## Table: longitudinal speed of sound, Poisson's ratio and lattice parameter a for crystals of space group R3

Here I collect 17 crystals of space group R3 together with their longitudinal speed of sound, Poisson's ratio and lattice parameter a. All values come from my own rigid-ion Morse calculations in LAMMPS.

| crystal | longitudinal speed of sound (km/s) | Poisson's ratio | a (Å) |
|---|---|---|---|
| MgZnSiGeO6 | 7.84 | 0.3050 | 4.8789 |
| ScAl3O6 | 9.98 | 0.3046 | 4.8841 |
| Mg2SiGeO6 | 8.56 | 0.3022 | 4.8881 |
| AlFe3O6 | 8.74 | 0.2866 | 4.8935 |
| ScAlO3 | 9.62 | 0.3198 | 5.0355 |
| Mg3ZnSi2Sn2O12 | 7.08 | 0.3058 | 5.0687 |
| Ti2ZnNiO6 | 7.38 | 0.3007 | 5.0722 |
| Mg2ZrSiO6 | 7.86 | 0.2978 | 5.1363 |
| AlCuSn2O6 | 6.11 | 0.3179 | 5.1430 |
| ZrTiCo2O6 | 6.66 | 0.3113 | 5.2525 |
| MnCoSn2O6 | 6.76 | 0.2698 | 5.2896 |
| ZrMn2GeO6 | 7.67 | 0.2863 | 5.3019 |
| Zr2CoNiO6 | 6.47 | 0.3268 | 5.3679 |
| Ca2TiSnO6 | 7.27 | 0.2943 | 5.3737 |
| CaMgSn2O6 | 6.51 | 0.2945 | 5.4017 |
| MgZn5O6 | 6.07 | 0.3810 | 5.6400 |
| CaZn5O6 | 5.81 | 0.3803 | 5.8382 |

The lattice parameter a ranges from 4.8789 Å for MgZnSiGeO6 up to 5.8382 Å for CaZn5O6. If I compare two crystals from the table, the one with the larger lattice parameter a more often than not has the lower longitudinal speed of sound. Not every pair fits. For Ca2TiSnO6 and AlCuSn2O6 the lattice parameter a is 5.3737 Å and 5.1430 Å, the longitudinal speed of sound 7.27 km/s and 6.11 km/s, so Ca2TiSnO6 has the higher longitudinal speed of sound in spite of its larger lattice parameter a. ScAlO3 and MgZnSiGeO6 break the tendency too. I get a larger lattice parameter a for ScAlO3 (5.0355 Å, compared with 4.8789 Å for MgZnSiGeO6), but the longitudinal speed of sound of ScAlO3 is higher, at 9.62 km/s compared with 7.84 km/s. With 5.0355 Å and 5.0722 Å, ScAlO3 and Ti2ZnNiO6 are almost equal in lattice parameter a. Their longitudinal speed of sound, however, is 9.62 km/s and 7.38 km/s. The mean lattice parameter a is 5.5379 Å for the 3 crystals that contain calcium and 5.1323 Å for all others.